**Crystals of space group Pa-3: Debye temperature, formation energy and lattice parameter a**

For 8 crystals of space group Pa-3, the Debye temperature, formation energy and lattice parameter a were calculated with r2SCAN, using the unnamed plane-wave code, and are given in the following table.

| crystal | elastic Debye temperature (K) | formation energy (eV/atom) | a (Å) |
|---|---|---|---|
| RuO2 | 722.1 | -1.12 | 4.838 |
| IrO2 | 545.4 | -0.86 | 4.881 |
| PtAs2 | 385.2 | -0.60 | 6.009 |
| MoP2 | 178.2 | 0.09 | 6.018 |
| PtSe2 | 247.4 | -0.21 | 6.187 |
| PdSe2 | 181.9 | -0.29 | 6.236 |
| PdTe2 | 200.4 | -0.30 | 6.671 |
| AlAs | 422.3 | -0.46 | 6.970 |

With respect to the Debye temperature, the extremes are RuO2 at 722.1 K and MoP2 at 178.2 K. Crystals with a higher Debye temperature tend to have a lower formation energy. Of PtSe2 and PdSe2, it is PtSe2 that has the higher Debye temperature (247.4 K, against 181.9 K for PdSe2). Its formation energy, however, is higher: -0.21 eV/atom against -0.29 eV/atom.